**Table of formation energy, density and band gap: crystals of space group P-42_1m**

The table below lists the formation energy, density and band gap of 10 crystals of space group P-42_1m, which I calculated with r2SCAN in VASP 6.6.1.

| crystal | formation energy (eV/atom) | density (g/cm³) | band gap (eV) |
|---|---|---|---|
| Au3Se2 | 0.150 | 11.051 | 0.0 |
| NbWO4 | -2.435 | 8.171 | 0.0 |
| NbVO4 | -2.872 | 5.223 | 0.2 |
| HfTaO4 | -3.287 | 9.661 | 0.0 |
| Ag3Se2 | -0.074 | 6.942 | 0.0 |
| RuWO4 | -1.785 | 8.859 | 0.3 |
| WSe3 | -0.076 | 4.456 | 0.6 |
| Sr2CdSi2O7 | -2.952 | 4.235 | 4.0 |
| Sr2MgPb2O7 | -1.971 | 5.774 | 1.8 |
| Sr2MgGe2O7 | -2.649 | 4.256 | 4.3 |

The 3 crystals that contain strontium have a mean band gap of 3.4 eV, the others one of 0.2 eV. Sorting by band gap roughly reverses the order by density, since larger band gaps tend to come with lower densities. RuWO4 and Ag3Se2 go against this. RuWO4 has the larger band gap of the two, 0.3 eV compared with 0.0 eV, but its density, 8.859 g/cm³, is higher than the 6.942 g/cm³ of Ag3Se2.

Some of these crystals exist only on paper, and calculations of this kind cannot show which of them can be made.